For 14 crystals of space group C2, the volume per atom and maximum zone-centre phonon frequency without LO shift were calculated with PET-OMat-S using UPET 0.3.1, and the results are given below. Mean atomic masses are taken from the formulas, while all other values are calculated.

```
crystal       volume per atom (Å³)  max. phonon at Γ, no LO shift (cm⁻¹)  mean atomic mass (u)
Au9HgSn2                      19.4                                   131                 184.2
Ga2Cu2Te3S                    25.7                                   277                  85.2
Zr2Ti2Pt3Si5                  16.3                                   416                  83.7
Ga2In4As5N                    24.9                                   430                  82.3
AlGa2In3As6                   26.6                                   317                  80.0
Ta2Nb3N5                      11.1                                   588                  71.1
Cd2Ge2AsP3                    23.9                                   355                  67.2
Co4SiGe7                      14.4                                   290                  64.4
NbNiSi2Ge2                    14.9                                   341                  58.8
Co3RuN                        11.0                                   692                  58.4
Fe3RuN                        11.4                                   621                  56.5
Cu3PSe2S2                     19.2                                   411                  55.5
TiNbN2                        10.3                                   603                  42.2
K6HS2Cl                       39.2                                   664                  33.5
```

The highest maximum zone-centre phonon frequency without LO shift in the table belongs to Co3RuN (692 cm⁻¹), the lowest to Au9HgSn2 (131 cm⁻¹). The mean atomic mass generally runs against the maximum zone-centre phonon frequency without LO shift: a higher maximum zone-centre phonon frequency without LO shift mostly comes with a lower mean atomic mass. Against this tendency, Zr2Ti2Pt3Si5 combines a higher maximum zone-centre phonon frequency without LO shift than Co4SiGe7 (416 cm⁻¹ against 290 cm⁻¹) with a mean atomic mass that is higher (83.7 u against 64.4 u). The 5 crystals that contain nitrogen have a mean maximum zone-centre phonon frequency without LO shift of 587 cm⁻¹, the others a mean of 356 cm⁻¹.